The table below lists band gap, Young's modulus, bulk modulus and volume per atom for 12 crystals that contain cadmium, all calculated at the PBEsol level with the unnamed plane-wave code.

```
crystal      structure  band gap (eV)  Young's modulus (GPa)  bulk modulus (GPa)  volume per atom (Å³)
Cd3Te2Se          P3m1           0.21                  38.88                44.0                  32.1
Zn2CdHgSeS3         Pm           0.43                  59.23                63.5                  22.8
Cd2SnO4           Pbam           0.48                 128.72               149.1                  12.6
CdSnAsP            R3m           0.00                  57.19                55.7                  26.6
Mg3ZnCd2Te6       P31m           1.30                  35.91                39.7                  32.7
MgCd5Se3S3        P3m1           0.68                  44.76                55.5                  26.0
Zn5CdTe3Se3       P31m           0.56                  60.63                54.5                  26.0
MgCd3Te2Se2       P3m1           0.48                  35.89                44.1                  30.8
Zn2CdTe2S           Cm           0.68                  57.89                53.0                  26.5
Mg4ZnCd3Te8        R3m           1.26                  36.50                39.4                  32.9
Ca3La3CdPb        R-3m           0.00                  47.47                32.8                  31.3
CaCd2         P6_3/mmc           0.00                  73.57                48.4                  24.1
```

For Young's modulus, the range runs from 35.89 GPa for MgCd3Te2Se2 up to 128.72 GPa for Cd2SnO4. Looking across the table, volume per atom tends to fall as Young's modulus rises, although the trend is not strict. The trend does not hold for Cd3Te2Se and MgCd3Te2Se2. Although Cd3Te2Se has the higher Young's modulus (38.88 GPa against 35.89 GPa), its volume per atom is larger: 32.1 Å³ against 30.8 Å³. The 4 crystals that contain magnesium have a mean Young's modulus of 38.27 GPa, and the others one of 65.45 GPa. From calculations of this kind alone, it cannot be said whether every one of these crystals can be made. Some exist only on paper.